Below are band gap and effective electron mass of 9 crystals of four elements, calculated with AM05 using SIESTA 5.4.2. The crystal structures used here were relaxed with r2SCAN first. Band gaps calculated with AM05 are usually smaller than measured ones.

| crystal | structure | band gap (eV) | electron mass (mₑ) |
|---|---|---|---|
| LaYAl2O6 | I-42m | 3.59 | 0.6 |
| Ba2ZrHfO6 | P4/mmm | 3.17 | 0.5 |
| CsRbPtI6 | F-43m | 0.37 | 0.4 |
| Ti4PdPt3Sn4 | P-43m | 0.73 | 1.4 |
| CsLuTi2O6 | Amm2 | 2.42 | 1.7 |
| NbAlSn2O6 | Amm2 | 1.44 | 0.8 |
| Ti4PdPt3Si4 | P-43m | 0.85 | 0.5 |
| LiLaNb2O7 | I-4m2 | 1.49 | 0.5 |
| La2LuAlO6 | P-6m2 | 3.38 | 0.4 |

The effective electron mass says little about the band gap here. Split the table: the 3 crystals that contain titanium average 1.2 mₑ in effective electron mass, the others 0.5 mₑ.